## Mean nearest-neighbour distance and surface energy in a set of films with (110) faces

The table below gives the mean nearest-neighbour distance and surface energy of 17 films with (110) faces, calculated with PBEsol in VASP.

```
crystal        crystal structure    film  mean nearest-neighbour distance (Å)  surface energy (J/m²)
NaC(110)                I4_1/acd   4.7 Å                               1.8742                    0.4
GaN(110)             zinc blende   8.0 Å                               1.9001                    2.0
BaLi4N2(110)            I4_1/amd   5.4 Å                               1.9956                    1.0
GaCuS2(110)                I-42d   3.8 Å                               2.2106                    0.4
CeHfN2(110)               P4/mmm   4.8 Å                               2.2296                    1.1
MnCo2Si(110)             Heusler   7.9 Å                               2.3498                    2.5
TiCoCu2(110)                P4mm   8.6 Å                               2.3681                    1.7
TiAlCoCu(110)               P4mm   5.9 Å                               2.4276                    1.9
TaAs(110)                 I4_1md   7.3 Å                               2.5322                    2.2
NiPt(110)                 P4/mmm   9.5 Å                               2.5640                    2.4
NiAg3(110)                P4/mmm   4.0 Å                               2.5744                    1.3
Cs2SnCl6(110)              Fm-3m   3.7 Å                               2.6694                    0.1
HfCu(110)              CsCl type  11.3 Å                               2.6849                    1.9
W(110)                       bcc  17.9 Å                               2.6997                    3.5
LaZn2(110)                  Imma   9.8 Å                               2.7187                    1.2
LiCdAg2(110)             Heusler   6.9 Å                               2.7211                    0.9
ScBi(110)              rock salt  10.5 Å                               2.9281                    1.1
```

There is no evident trend linking the mean nearest-neighbour distance to the surface energy across these entries. The largest mean nearest-neighbour distance in the table belongs to ScBi(110) (2.9281 Å). The smallest mean nearest-neighbour distance belongs to NaC(110) (1.8742 Å).